### Calculated elastic constant C13 and maximum zone-centre phonon frequency without LO shift of crystals that contain cobalt

This section reports elastic constant C13 and maximum zone-centre phonon frequency without LO shift of 19 crystals that contain cobalt, computed with EAM in LAMMPS.

\begin{tabular}{lrr}
\hline
crystal & C13 (GPa) & max. phonon at Γ, no LO shift (cm⁻¹) \\
\hline
CoPt (NiAs type) & 170.8 & 253.9 \\
CoCu2Pt2 (R3m) & 118.9 & 267.2 \\
CoCu7 (P-6m2) & 76.4 & 271.1 \\
CoNiCu (P3m1) & 82.7 & 271.3 \\
CoNi2Pd (P4/mmm) & 136.8 & 287.7 \\
TaCo6Mo (P4/mmm) & 175.5 & 290.4 \\
Fe2Co2NiPt (P4mm) & 182.7 & 292.6 \\
Ta2Co9W (R3m) & 139.0 & 294.7 \\
Fe2CoNi (P4mm) & 128.3 & 296.7 \\
Fe2Co3Pt (P-3m1) & 142.6 & 296.8 \\
Co3Cu2 (P-3m1) & 75.6 & 297.9 \\
Co3CuAg2 (P3m1) & 96.2 & 298.0 \\
Fe2Co3Ni (P3m1) & 81.4 & 303.2 \\
FeCo3Ni3Pt (P-4m2) & 163.0 & 306.1 \\
FeCoNi5Pt (P4/mmm) & 162.6 & 307.5 \\
Fe9CoPd2 (P4/mmm) & 156.4 & 307.6 \\
FeCoNi2 (I-4m2) & 144.6 & 312.6 \\
Co5Ni4Pt (P3m1) & 113.8 & 313.9 \\
Co3Ni4Cu (P4mm) & 142.9 & 315.1 \\
\hline
\end{tabular}

Sorting the crystals by maximum zone-centre phonon frequency without LO shift gives no systematic ordering of the elastic constant C13. A mean maximum zone-centre phonon frequency without LO shift of 302.9 cm⁻¹ is found for the 8 crystals that contain iron, and one of 287.4 cm⁻¹ for the rest. The highest maximum zone-centre phonon frequency without LO shift in the table belongs to Co3Ni4Cu (315.1 cm⁻¹), the lowest to CoPt (253.9 cm⁻¹).